**Crystals that contain cobalt compared by net spin moment per atom, effective electron mass and band gap**

Below are the net spin moment per atom, effective electron mass and band gap of 7 crystals that contain cobalt. Each value was computed with PBE in VASP 6.6.1.

```
crystal             net moment per atom (μB)  electron mass (mₑ)  band gap (eV)
Cd3CoSeS3 (Amm2)                         0.4                 2.8            0.3
NbCoMo2O10 (P4mm)                        0.3                 1.2            0.3
Na2HfCoO4 (C2/m)                         0.4                 4.3            0.4
CoNiC2O6 (R-3)                           0.1                 3.1            0.5
Cs2CoNiCl6 (P-3m1)                       0.5                 6.6            0.6
Na2CrCoO4 (P-3m1)                        0.4                 1.7            0.6
Ga2CoO4 (spinel)                         0.0                 0.3            0.8
```

Cs2CoNiCl6 has the largest effective electron mass in the table (6.6 mₑ). The smallest effective electron mass is found for Ga2CoO4 (0.3 mₑ). With some exceptions, the crystals with larger effective electron masses are also those with larger net spin moments per atom. The tendency does not hold for CoNiC2O6 and Na2CrCoO4. The effective electron mass of CoNiC2O6, 3.1 mₑ, is larger than that of Na2CrCoO4, 1.7 mₑ, but its net spin moment per atom, 0.1 μB, is smaller than the 0.4 μB of Na2CrCoO4.

Band gaps calculated with PBE are usually smaller than measured ones.